Chlorine vacancies: gap between filled and empty levels, defect formation energy and maximum atomic spin moment

The table lists gap between filled and empty levels, defect formation energy and maximum atomic spin moment for 6 chlorine vacancies. All values were calculated with PBE in CP2K.

```json
[
  {"crystal": "KCl", "crystal structure": "Immm", "defect": "Cl vacancy, −1% biaxial strain in the (110) plane, cell of 31 atoms", "gap between filled and empty levels (eV)": 0.183, "defect formation energy (eV)": 4.7, "max. spin moment of an atom (μB)": 0.204},
  {"crystal": "Ca3PCl3", "crystal structure": "Pm-3m", "defect": "Cl vacancy, cell of 27 atoms", "gap between filled and empty levels (eV)": 0.591, "defect formation energy (eV)": 4.6, "max. spin moment of an atom (μB)": 0.262},
  {"crystal": "CsK3Cl4", "crystal structure": "Pm-3m", "defect": "Cl vacancy (next to 6 K), cell of 31 atoms", "gap between filled and empty levels (eV)": 0.101, "defect formation energy (eV)": 4.5, "max. spin moment of an atom (μB)": 0.175},
  {"crystal": "KSn2Cl5", "crystal structure": "I4/mcm", "defect": "Cl vacancy (1-fold site), cell of 31 atoms", "gap between filled and empty levels (eV)": 0.538, "defect formation energy (eV)": 2.8, "max. spin moment of an atom (μB)": 0.688},
  {"crystal": "LaCl3", "crystal structure": "P6_3/m", "defect": "Cl vacancy, cell of 23 atoms", "gap between filled and empty levels (eV)": 0.432, "defect formation energy (eV)": 0.6, "max. spin moment of an atom (μB)": 0.388},
  {"crystal": "BaCl2", "crystal structure": "Pnma", "defect": "Cl vacancy (12-fold site), cell of 23 atoms", "gap between filled and empty levels (eV)": 0.393, "defect formation energy (eV)": 0.4, "max. spin moment of an atom (μB)": 0.278}
]
```

The Cl vacancy in Ca3PCl3 and the Cl vacancy in CsK3Cl4 mark the two ends of the gap between filled and empty levels range. The value is 0.591 eV for the Cl vacancy in Ca3PCl3 and 0.101 eV for the Cl vacancy in CsK3Cl4. A larger gap between filled and empty levels tends to go with a larger maximum atomic spin moment. This is a tendency, not a strict rule. Compare the Cl vacancy in Ca3PCl3 with the Cl vacancy in LaCl3. The gap between filled and empty levels is 0.591 eV for the Cl vacancy in Ca3PCl3 and 0.432 eV for the Cl vacancy in LaCl3. The maximum atomic spin moment is 0.262 μB for the Cl vacancy in Ca3PCl3 and 0.388 μB for the Cl vacancy in LaCl3, so the Cl vacancy in Ca3PCl3 has the smaller maximum atomic spin moment despite its larger gap between filled and empty levels. Of the crystals listed, 3 contain potassium. Their mean gap between filled and empty levels is 0.274 eV, against 0.472 eV for the others. All defects are neutral, and their energies refer to atoms exchanged with the pure elements.